For 8 crystals of space group Pa-3, volume per atom and density were computed at the PBE+D3(BJ) level using VASP and are summarized in the table. Unlike the other columns, the mean atomic mass follows from the chemical formula rather than from calculation.

\begin{tabular}{lrrr}
\hline
crystal & mean atomic mass (u) & volume per atom (Å³) & density (g/cm³) \\
\hline
SiS2 & 30.7 & 15.273 & 3.342 \\
TiS2 & 37.3 & 17.420 & 3.558 \\
GeS2 & 45.6 & 17.693 & 4.278 \\
RhSe2 & 87.0 & 18.126 & 7.965 \\
SiSe2 & 62.0 & 19.094 & 5.393 \\
SnS2 & 60.9 & 20.979 & 4.824 \\
NiTe2 & 104.6 & 21.081 & 8.242 \\
InAs & 94.9 & 25.903 & 6.082 \\
\hline
\end{tabular}

The data show a general trend of mean atomic mass rising with volume per atom. Compared with RhSe2, SnS2 has a larger volume per atom (20.979 Å³ against 18.126 Å³), while its mean atomic mass is lower (60.9 u against 87.0 u). Mean volume per atom: 17.841 Å³ for the 4 crystals that contain sulfur, 21.051 Å³ for the rest.